# Calculated shear modulus, lattice parameter c and bulk modulus of crystals of space group R3c

This table covers 8 crystals of space group R3c. For each, it gives the shear modulus, lattice parameter c and bulk modulus, calculated with SevenNet-0+D3(BJ) in SevenNet 0.13.0.

\begin{tabular}{lrrr}
\hline
crystal & shear modulus (GPa) & c (Å) & bulk modulus (GPa) \\
\hline
LiNbO3 & 50.5 & 13.9991 & 104 \\
NaNbO3 & 43.9 & 13.8934 & 111 \\
CdTiO3 & 51.6 & 13.7301 & 132 \\
ZrCdO3 & 60.6 & 14.6251 & 162 \\
MgTiO3 & 71.2 & 13.7894 & 163 \\
AlInO3 & 86.9 & 13.3722 & 170 \\
HfCdO3 & 69.9 & 14.3904 & 170 \\
ScAlO3 & 97.5 & 13.2244 & 192 \\
\hline
\end{tabular}

In most cases, a higher shear modulus goes with a higher bulk modulus. LiNbO3 and NaNbO3 go against this trend. The shear modulus of LiNbO3 is higher (50.5 GPa against 43.9 GPa). Yet its bulk modulus is lower: 104 GPa against 111 GPa. The highest shear modulus in the table belongs to ScAlO3 (97.5 GPa). The lowest shear modulus belongs to NaNbO3 (43.9 GPa).